# Computed mean nearest-neighbour distance, formation energy and density of crystals of space group Amm2

Here are the calculated mean nearest-neighbour distance, formation energy and density for 16 crystals of space group Amm2, obtained with PBEsol in CP2K 2026.2. The mean atomic mass column comes from the formula, not from the calculations.

| crystal | mean nearest-neighbour distance (Å) | mean atomic mass (u) | formation energy (eV/atom) | density (g/cm³) |
|---|---|---|---|---|
| YTaPt2 | 2.7519 | 165.00 | −0.7857 | 14.59 |
| Ti4TaNbRu6 | 2.6561 | 89.31 | −0.5967 | 10.15 |
| La2PdPtSi4 | 2.6204 | 86.46 | −0.7959 | 7.28 |
| BaTiSe3 | 2.6192 | 84.42 | −1.4099 | 5.51 |
| TaPtSi4 | 2.5567 | 81.39 | −0.2469 | 9.41 |
| ZrHf2Pb3O9 | 2.1156 | 80.92 | −2.6526 | 9.43 |
| Al2In4B2Sb3As5 | 2.3906 | 79.67 | 0.0499 | 5.20 |
| BaCdSi2 | 2.7488 | 76.48 | −0.1003 | 4.92 |
| ZrHf3O8 | 2.0541 | 62.89 | −3.6552 | 9.67 |
| HfTiSi4 | 2.5272 | 56.45 | −0.6655 | 6.25 |
| BaTiS3 | 2.5223 | 56.28 | −1.6985 | 4.28 |
| KHf2AlO6 | 1.9583 | 51.91 | −2.9434 | 4.91 |
| BaTiO3 | 2.0749 | 46.64 | −3.2164 | 6.03 |
| SrZrO3 | 2.1751 | 45.37 | −3.3476 | 5.25 |
| Sr2TiSnO6 | 2.0903 | 43.78 | −2.6910 | 5.58 |
| Al2B2AsN3 | 1.6417 | 24.07 | −0.3716 | 3.27 |

YTaPt2 has the highest density in the table (14.59 g/cm³). The lowest density belongs to Al2B2AsN3 (3.27 g/cm³). As a tendency, a higher density goes with a higher mean atomic mass.

Compare ZrHf3O8 with BaTiSe3: density 9.67 g/cm³ against 5.51 g/cm³, mean atomic mass 62.89 u against 84.42 u. The density of ZrHf3O8 is higher, and still its mean atomic mass is lower. BaTiSe3 is less dense than ZrHf3O8 because its volume per atom is larger, 25.45 Å³ against 10.80 Å³. This holds although its atoms are heavier, as density is mean atomic mass over volume per atom. Split the table by whether the crystals contain tantalum: the 3 that do average 11.38 g/cm³ in density, the others 5.97 g/cm³. Along BaTiO3 6.03 g/cm³, BaTiS3 4.28 g/cm³, BaTiSe3 5.51 g/cm³, where only one element moves down a group, the density does not change in one direction.